## Crystals of three elements: calculated net spin moment per atom and formation energy

This table gives net spin moment per atom and formation energy for 6 crystals of three elements. The values are not measured. They were calculated with LDA, using GPAW 26.7.0. Unlike the other columns, the mean atomic mass is fixed by the formula and needs no calculation.

| crystal | structure | net moment per atom (μB) | formation energy (eV/atom) | mean atomic mass (u) |
|---|---|---|---|---|
| AlFe3H | Pm-3m | 1.12 | -0.252 | 39 |
| ZnCo2Au | C2/m | 0.69 | 0.146 | 95 |
| ZnCo2Ag | C2/m | 0.67 | 0.226 | 73 |
| CaMnO3 | cubic perovskite | 0.59 | -2.522 | 29 |
| Mg2CuO3 | P-3m1 | 0.17 | -2.171 | 27 |
| TiInNi | Amm2 | 0.13 | -0.173 | 74 |

When the crystals are compared by formation energy, those with a higher formation energy mostly also have a higher mean atomic mass. The tendency does not hold for ZnCo2Ag and ZnCo2Au. For ZnCo2Ag, the formation energy is 0.226 eV/atom and the mean atomic mass is 73 u. For ZnCo2Au, they are 0.146 eV/atom and 95 u. So ZnCo2Ag has the higher formation energy but the lower mean atomic mass. ZnCo2Ag has the highest formation energy, 0.226 eV/atom. CaMnO3 has the lowest, -2.522 eV/atom.